**Density and volume per atom of crystals that contain bismuth**

This table gathers calculated values of density and volume per atom for 11 crystals that contain bismuth. The calculations used rSCAN and were run in VASP. The mean atomic mass comes from the formula alone and needs no calculation.

```
crystal             structure  density (g/cm³)  mean atomic mass (u)  volume per atom (Å³)
BiSb                      R3m            7.999                165.37                  34.3
GeBi2Te2Se2              R-3m            7.423                129.10                  28.9
GeBiSbSe4               I-4m2            6.364                102.75                  26.8
NaLi2LaBi2              P-3m1            6.277                 98.96                  26.2
AlGaBiP                  Pmm2            5.425                 84.16                  25.8
PtBiSe                  P2_13           11.638                161.01                  23.0
PdBiSe                  P2_13            9.550                131.46                  22.9
CoCuSnBi                 P3m1           10.002                112.54                  18.7
KBiO3        cubic perovskite            6.604                 59.21                  14.9
ReBiO4                   Cmcm            9.532                 76.53                  13.3
LiBiO3                    R-3            7.057                 52.78                  12.4
```

The mean atomic mass and the volume per atom broadly rise together: where the mean atomic mass is higher, the volume per atom is mostly larger. For PtBiSe and GeBiSbSe4 the pattern is reversed: PtBiSe leads in mean atomic mass (161.01 u against 102.75 u), yet its volume per atom is smaller (23.0 Å³ against 26.8 Å³). The volume per atom ranges from 12.4 Å³ for LiBiO3 to 34.3 Å³ for BiSb.